Point defects in crystals that contain magnesium: change in volume per atom and distance to the site's neighbours

For 11 point defects in crystals that contain magnesium I have computed the change in volume per atom and distance to the site's neighbours with PBEsol, using VASP. The results are collected in the table below.

| crystal | crystal structure | defect | change in volume (%) | mean distance to neighbours (Å) |
|---|---|---|---|---|
| Mg5ZnO6 | C2/m | 20% Au | 8.8 | 2.3208 |
| Mg2Zn2BeS5 | R3m | Sb-doped, cell of 40 atoms | 2.0 | 2.4836 |
| MgZn5O6 | P3m1 | F-doped, cell of 36 atoms | 1.8 | 2.1845 |
| MgZnSe2 | P3m1 | Sb-doped, cell of 36 atoms | 1.3 | 2.6470 |
| Mg5ZnSe6 | P4/mmm | In-doped, cell of 48 atoms | 1.3 | 2.8069 |
| Mg5In | P-62m | Sn-doped, cell of 36 atoms | 0.3 | 3.1728 |
| Mg3Cd3Te5Se | P3m1 | Al-doped, cell of 36 atoms | 0.1 | 2.7069 |
| LaMg3 | Fm-3m | Ca-doped, cell of 32 atoms | 0.0 | 3.1765 |
| MgCdTe2 | P-4m2 | Sb-doped, cell of 32 atoms | 0.0 | 2.7583 |
| Li2Mg2BiAs | P-4m2 | 25% Sn | -0.6 | 2.8219 |
| MgPb2 | P-6m2 | 25% Au | -1.4 | 3.2175 |

No crystal in the table exceeds MgPb2 with 25% Au in distance to the site's neighbours (3.2175 Å), and none falls below F-doped MgZn5O6 (2.1845 Å). By and large, change in volume per atom and distance to the site's neighbours run against each other in this table. I note an exception in Sn-doped Mg5In and Sb-doped MgCdTe2. Although Sn-doped Mg5In has a larger change in volume per atom (0.3 %) than Sb-doped MgCdTe2 (0.0 %), its distance to the site's neighbours of 3.1728 Å is larger than the 2.7583 Å found for Sb-doped MgCdTe2.